The table lists the minimum direct gap, ionisation energy and mean nearest-neighbour distance of 10 films with (11-20) faces that contain bromine. All values were calculated with PBE in GPAW 26.7.0.

```
crystal          crystal structure                    film  minimum direct gap (eV)  ionisation energy (eV)  mean nearest-neighbour distance (Å)
Na3BrCl2(11-20)              P-6m2                   4.0 Å                    4.881                   6.988                                2.670
Na2BrCl(11-20)                R-3m                  10.4 Å                    3.827                   6.033                                2.812
K2BrCl(11-20)                 R-3m                   4.6 Å                    4.217                   5.864                                3.037
CsGeBr3(11-20)                 R3m                   4.0 Å                    2.941                   5.744                                2.763
NaAgBrCl(11-20)                R3m                   8.3 Å                    2.443                   5.722                                2.676
K3BrCl2(11-20)               P-6m2                   6.7 Å                    3.958                   5.629                                3.064
CsKBr2(11-20)                 R-3m                   7.5 Å                    3.535                   5.230                                3.376
CuAgBr2(11-20)                 R3m                   8.4 Å                    0.991                   5.202                                2.480
GaCuAsBr(11-20)                R3m                   8.1 Å                    1.349                   5.184                                2.372
Sr4BrN2F(11-20)                  –  8 Å, Br at the surface                    0.753                   2.766                                2.500
```

- Of all the crystals, Na3BrCl2(11-20) has the largest minimum direct gap. It is 4.881 eV. At the other end stands Sr4BrN2F(11-20), with 0.753 eV.
- Sort the crystals by minimum direct gap. The ionisation energy then mostly grows as well. So a larger minimum direct gap tends to mean a higher ionisation energy.
- Not every pair follows the trend. Take K3BrCl2(11-20) and CsGeBr3(11-20), with a minimum direct gap of 3.958 eV and 2.941 eV. The ionisation energy values are 5.629 eV and 5.744 eV. So the ionisation energy of K3BrCl2(11-20) is lower, against the trend.
- Compare CsKBr2(11-20) and NaAgBrCl(11-20) as well. The minimum direct gap is 3.535 eV for CsKBr2(11-20) and 2.443 eV for NaAgBrCl(11-20). The larger minimum direct gap thus belongs to CsKBr2(11-20). Even so, the ionisation energy of CsKBr2(11-20) (5.230 eV) is lower than that of NaAgBrCl(11-20) (5.722 eV).
- Now group the crystals. Those that contain chlorine number 5. Their minimum direct gap averages 3.865 eV, against 1.914 eV for the others.